## Table of band gap, volume per atom, formation energy and density for crystals that contain calcium

For 8 crystals that contain calcium, we calculated the band gap, volume per atom, formation energy and density with PBE, running Quantum ESPRESSO 7.5. Here is what came out. Volumes from PBE tend to be a little larger than measured ones, which makes the densities slightly too low.

| crystal | structure | band gap (eV) | volume per atom (Å³) | formation energy (eV/atom) | density (g/cm³) |
|---|---|---|---|---|---|
| CaZrO3 | Pnma | 4.01 | 13.1 | −3.313 | 4.53 |
| SrCaWMoO8 | I-4 | 3.70 | 14.3 | −2.598 | 5.19 |
| Ca2TiSnO6 | Amm2 | 2.62 | 13.9 | −2.596 | 4.08 |
| CaBi2O6 | P4_2/mnm | 0.00 | 14.8 | −1.243 | 6.90 |
| CaTiN2 | P-6m2 | 0.00 | 13.9 | −0.895 | 3.47 |
| CaAgP | P-62m | 0.00 | 20.1 | −0.784 | 4.92 |
| Ca2HN | P-3m1 | 1.70 | 16.4 | −0.732 | 2.41 |
| Ca2PbH6 | P-3m1 | 0.00 | 14.0 | −0.205 | 3.86 |

On the whole, the formation energy goes down as the band gap goes up, although some crystals may not fit the trend. The trend does not hold for Ca2HN compared with CaBi2O6. With 1.70 eV against 0.00 eV, Ca2HN has the larger band gap, but its formation energy of −0.732 eV/atom is higher than that of CaBi2O6, which is −1.243 eV/atom. Ca2PbH6 comes out on top for formation energy with −0.205 eV/atom, while CaZrO3 sits at the bottom with −3.313 eV/atom.